# Table: mean nearest-neighbour distance and formation energy of crystals of three elements

The following table covers 10 crystals of three elements. It shows their calculated mean nearest-neighbour distance and formation energy, obtained with r2SCAN in VASP.

```
crystal   structure  mean nearest-neighbour distance (Å)  formation energy (eV/atom)
NaNO2          Imm2                               1.5555                       -0.96
TaCrO4       I4_1md                               1.9550                       -2.84
NbW2C3         P3m1                               2.0113                        0.29
Al2BP3         Imm2                               2.1220                       -0.49
Ga2SeS2        Imm2                               2.3267                       -0.77
AlIn3S6          R3                               2.4740                       -0.85
Ni6SbTe2       I4mm                               2.5259                       -0.15
HfCuSn     P6_3/mmc                               2.7196                       -0.28
Li2CdSb     Heusler                               2.9356                       -0.44
K2SnI6       P2_1/c                               3.0429                       -1.15
```

Knowing the mean nearest-neighbour distance of a crystal here tells us little about its formation energy. The two are not clearly related.